Results for point defects in crystals that contain gold: defect formation energy, outward shift of the neighbours and gap between filled and empty levels

The following 10 point defects in crystals that contain gold were calculated with PBEsol in the unnamed code. The table gives their defect formation energy, outward shift of the neighbours and gap between filled and empty levels.

```
crystal     crystal structure                                       defect  defect formation energy (eV)  mean outward shift of neighbours (Å)  gap between filled and empty levels (eV)
Sr2Au2AsP               P-6m2           P-on-As antisite, cell of 24 atoms                          -0.1                                 -0.09                                       0.0
BaCaAu2Sb2              P-3m1                 Ca vacancy, cell of 23 atoms                           3.3                                 -0.04                                       0.0
SrAu2O4                I4_1/a                 Sr vacancy, cell of 27 atoms                           9.1                                  0.10                                       0.0
AuSnAs                     C2          As-on-Au antisite, cell of 36 atoms                           1.0                                  0.03                                       0.0
Zr2AuIrSn2                R3m  Sn vacancy (10-fold site), cell of 23 atoms                           4.6                                  0.00                                       0.0
AgAuO                    Cmme          Au-on-Ag antisite, cell of 24 atoms                           0.4                                 -0.09                                       0.4
RbAuIBr2                  P-1           Au-on-I antisite, cell of 30 atoms                           1.7                                 -0.29                                       0.5
SrCaAu4O8                 I-4    O vacancy (site 1 of 2), cell of 27 atoms                           2.2                                 -0.20                                       1.2
Cs4Au6S5                 P31m    S vacancy (3-fold site), cell of 29 atoms                           1.6                                 -0.28                                       2.0
KAuS                     Cmcm                  S vacancy, cell of 23 atoms                           2.3                                 -0.19                                       2.1
```

There is an inverse tendency: where the outward shift of the neighbours is larger, the gap between filled and empty levels is usually smaller. The S vacancy in KAuS is an exception to this: its outward shift of the neighbours is larger than that of the Au-on-I antisite in RbAuIBr2 (-0.19 Å against -0.29 Å), yet its gap between filled and empty levels is larger (2.1 eV against 0.5 eV). The defects are neutral, and their energies are for atoms exchanged with the pure elements.